The table below lists the ionisation energy, mean nearest-neighbour distance and surface energy of 13 films with (010) faces, all calculated with PBE in Quantum ESPRESSO.

```
crystal,crystal structure,film,ionisation energy (eV),mean nearest-neighbour distance (Å),surface energy (J/m²)
HfTiO4(010),P2_1/c,9.5 Å,7.6,1.899,0.8
KScBr4(010),Cmmm,10.6 Å,6.8,2.765,0.0
Cd5HgS6(010),Cm,12.6 Å,5.9,2.522,0.3
Cd4Te3Se(010),Cm,6.9 Å,5.5,2.740,0.2
GaAlN2(010),Cm,4.8 Å,5.5,1.855,2.0
Cd3TeSeS(010),Imm2,8.9 Å,5.4,2.616,0.2
AlIn2As2P(010),Cm,4.2 Å,5.4,2.441,0.5
Al2Ga2InAs5(010),Cm,8.2 Å,5.1,2.485,0.6
ZrTiPb2O6(010),Amm2,4.0 Å,4.9,1.984,0.9
Bi4PClO4(010),C2/m,3.9 Å,4.6,2.248,0.4
Nb2AsP(010),Pc,14.5 Å,4.0,2.535,1.9
Sc3Al2N5(010),Immm,8.9 Å,3.9,2.114,1.0
ZrO2(010),P2_1/c,10.5 Å,3.6,2.045,2.2
```

At one end of the range lies ZrO2(010), with a surface energy of 2.2 J/m². At the other lies KScBr4(010), with 0.0 J/m². In most cases, a crystal with a higher surface energy has a smaller mean nearest-neighbour distance.

Compared with Bi4PClO4(010), Nb2AsP(010) has the higher surface energy (1.9 J/m² against 0.4 J/m²). Even so, its mean nearest-neighbour distance is larger: 2.535 Å against 2.248 Å. Likewise, Sc3Al2N5(010) has a higher surface energy than HfTiO4(010) (1.0 J/m² versus 0.8 J/m²), while its mean nearest-neighbour distance is larger, with 2.114 Å for Sc3Al2N5(010) against 1.899 Å for HfTiO4(010).